Entries: 13 crystals that contain germanium. Columns: band gaps, as calculated with HSE06 in the unnamed code. These calculations use structures previously relaxed with PBE. The mean atomic mass follows directly from the formula and is not a calculated value.

| crystal | structure | band gap (eV) | mean atomic mass (u) |
|---|---|---|---|
| Ca2MgGe2Pb | P-4m2 | 0.0 | 76.15 |
| GeF2 | P4_12_12 | 5.2 | 36.88 |
| Sc2GeTe3Se | Imm2 | 0.9 | 89.19 |
| Zr2Ge2SeO | P4mm | 0.0 | 70.45 |
| ZnGeSb2 | R3m | 0.0 | 95.38 |
| Ge3Sn3N8 | R-3m | 1.4 | 49.01 |
| Ge5SnN8 | Pm | 2.7 | 42.42 |
| RuGe | CsCl type | 0.0 | 86.85 |
| Si7Ge5 | P3m1 | 0.8 | 46.65 |
| SiGeSnN4 | Cm | 2.4 | 39.35 |
| Ge3Sb4 | Fd-3m | 0.0 | 100.70 |
| Si3Ge3N8 | Imm2 | 3.3 | 29.59 |
| Hf3GeSn2N8 | Pm | 2.2 | 68.40 |

The mean band gap is 2.4 eV among the 5 crystals that contain nitrogen and 0.9 eV among the rest. The mean atomic mass tends to fall as the band gap rises, with some exceptions. The comparison between Sc2GeTe3Se and Zr2Ge2SeO breaks the pattern. The band gap is 0.9 eV for Sc2GeTe3Se and 0.0 eV for Zr2Ge2SeO, but the mean atomic mass of Sc2GeTe3Se, 89.19 u, is higher than the 70.45 u found for Zr2Ge2SeO.

Caveat: the calculations say nothing on whether all these crystals can be made, and some are paper crystals only.